## Calculated maximum zone-centre phonon frequency without LO shift, band gap and mean nearest-neighbour distance of crystals of space group Pc

The table below gives calculated values of the maximum zone-centre phonon frequency without LO shift, band gap and mean nearest-neighbour distance for 8 crystals of space group Pc. All calculations used PBEsol as implemented in the unnamed code.

| crystal | max. phonon at Γ, no LO shift (cm⁻¹) | band gap (eV) | mean nearest-neighbour distance (Å) |
|---|---|---|---|
| ZrSnO4 | 737.52 | 2.99 | 2.03 |
| HfTiO4 | 773.00 | 2.93 | 1.91 |
| PdPtBr4 | 262.70 | 1.01 | 2.43 |
| PdPtI4 | 220.08 | 0.67 | 2.60 |
| La2ZnPd2Sn | 212.46 | 0.00 | 2.71 |
| ZrVO4 | 713.41 | 0.00 | 1.90 |
| TiVO4 | 743.60 | 0.00 | 1.85 |
| ZrWO4 | 694.25 | 0.00 | 2.03 |

Crystals with a higher maximum zone-centre phonon frequency without LO shift tend to have a smaller mean nearest-neighbour distance. One departure from this trend involves ZrSnO4 and ZrVO4: although the maximum zone-centre phonon frequency without LO shift of ZrSnO4 is higher (737.52 cm⁻¹ versus 713.41 cm⁻¹), its mean nearest-neighbour distance, 2.03 Å, is larger than that of ZrVO4, 1.90 Å. Separating the 5 crystals that contain oxygen from the rest gives mean maximum zone-centre phonon frequencies without LO shift of 732.36 cm⁻¹ and 231.75 cm⁻¹, respectively.